### Table of formation energy and band gap: crystals that contain zirconium

The formation energy and band gap below were calculated for 18 crystals that contain zirconium with r2SCAN+D3(BJ), using VASP 6.6.1.

\begin{tabular}{lrr}
\hline
crystal & formation energy (eV/atom) & band gap (eV) \\
\hline
ZrHf3Se3S5 (Cm) & -1.76 & 0.9 \\
ZrCl4 (P2/c) & -2.14 & 4.0 \\
ZrHf2TiS8 (P2/m) & -1.80 & 0.8 \\
Zr2Se3S (Cm) & -1.65 & 0.7 \\
ZrSe2 (P2\_1/c) & -1.49 & 0.6 \\
ZrHfTa2Se8 (P2/m) & -1.21 & 0.0 \\
ZrHfTa2Te8 (P2/m) & -0.68 & 0.0 \\
ZrHfTi2S8 (P2/m) & -1.70 & 0.5 \\
ZrTe2S (P2\_1/m) & -1.02 & 0.0 \\
ZrHf3Te4Se3S (Cm) & -1.31 & 0.0 \\
Zr4Se5S3 (Cm) & -1.50 & 0.4 \\
Zr2Hf3Se7S3 (P3m1) & -1.66 & 0.6 \\
ZrSn3Se8 (Cm) & -0.69 & 0.0 \\
ZrHf3TeSe3S4 (Cm) & -1.65 & 0.0 \\
ZrSe2 (P4\_2/nmc) & -1.30 & 0.8 \\
Zr4Te5S3 (Cm) & -1.34 & 0.0 \\
ZrSeS (P2\_1/m) & -1.72 & 0.9 \\
Zr4HfPtS12 (C2/m) & -1.59 & 1.2 \\
\hline
\end{tabular}

- By and large, the crystals with the larger band gap are those with the lower formation energy.
- ZrSe2 (P4_2/nmc) and ZrHf3TeSe3S4 break the pattern. The band gap of ZrSe2 (P4_2/nmc) is larger (0.8 eV against 0.0 eV), but its formation energy is higher (-1.30 eV/atom against -1.65 eV/atom).
- Another exception: Zr4HfPtS12 has a larger band gap than ZrHfTi2S8 (1.2 eV against 0.5 eV) and still a higher formation energy (-1.59 eV/atom against -1.70 eV/atom).
- The formation energy is highest for ZrHfTa2Te8, at -0.68 eV/atom, and lowest for ZrCl4, at -2.14 eV/atom.
- The 5 crystals that contain tellurium have a mean formation energy of -1.20 eV/atom. The others average -1.55 eV/atom.